Overview of formation energy and mean nearest-neighbour distance in crystals of space group Immm that contain sulfur

The values of formation energy and mean nearest-neighbour distance shown here for 13 crystals of space group Immm that contain sulfur come from MACE-MPA-0 calculations carried out in MACE. Unlike the other columns, the mean atomic mass comes straight from the formula rather than from the calculations.

```
crystal    formation energy (eV/atom)  mean nearest-neighbour distance (Å)  mean atomic mass (u)
Sc3S2N                         −1.833                                2.390                    35
Sc2TeS2                        −1.678                                2.640                    56
ZrHf3S8                        −1.434                                2.506                    74
Mg2ZnS3                        −1.112                                2.572                    35
Ti3VS8                         −1.044                                2.353                    38
TiV3S8                         −0.829                                2.316                    38
TaNbV2S8                       −0.817                                2.360                    53
MgPb2Se2S                      −0.749                                2.835                   105
ZrTiGe2S8                      −0.629                                2.388                    45
Pb5SeS4                        −0.548                                3.007                   124
SnPb2Se2S                      −0.513                                3.018                   121
SiSn3S8                        −0.186                                2.417                    53
BiSbS3                         −0.021                                2.652                    85
```

SnPb2Se2S has the largest mean nearest-neighbour distance in the table, at 3.018 Å, while TiV3S8 has the smallest mean nearest-neighbour distance, at 2.316 Å. A larger mean nearest-neighbour distance tends to go with a higher mean atomic mass, although not in every case. Comparing Mg2ZnS3 and TaNbV2S8 shows an exception. The mean nearest-neighbour distance is larger for Mg2ZnS3 (2.572 Å) than for TaNbV2S8 (2.360 Å). The mean atomic mass, however, is lower for Mg2ZnS3 (35 u) than for TaNbV2S8 (53 u).